## Elastic constant C11, mean nearest-neighbour distance and longitudinal speed of sound for crystals of space group P6_3/mmc

For 8 crystals of space group P6_3/mmc, the elastic constant C11, mean nearest-neighbour distance and longitudinal speed of sound were calculated in GPAW with PBEsol. The results are tabulated here.

\begin{tabular}{lrrr}
\hline
crystal & C11 (GPa) & mean nearest-neighbour distance (Å) & longitudinal speed of sound (km/s) \\
\hline
CsHgSb & 59.27 & 3.208 & 2.52 \\
KLiS & 68.55 & 2.700 & 5.43 \\
NaLiS & 85.36 & 2.577 & 5.71 \\
LaLuO3 & 229.56 & 2.214 & 5.39 \\
Mg & 62.19 & 3.154 & 5.89 \\
Cs3AgO & 15.30 & 3.025 & 1.71 \\
RbLiS & 59.34 & 2.763 & 4.36 \\
CsLiS & 50.57 & 2.826 & 3.74 \\
\hline
\end{tabular}

Where the longitudinal speed of sound is higher, the elastic constant C11 is usually higher too. Compare Mg and LaLuO3: longitudinal speed of sound 5.89 km/s against 5.39 km/s, elastic constant C11 62.19 GPa against 229.56 GPa. Despite the higher longitudinal speed of sound, Mg has the lower elastic constant C11.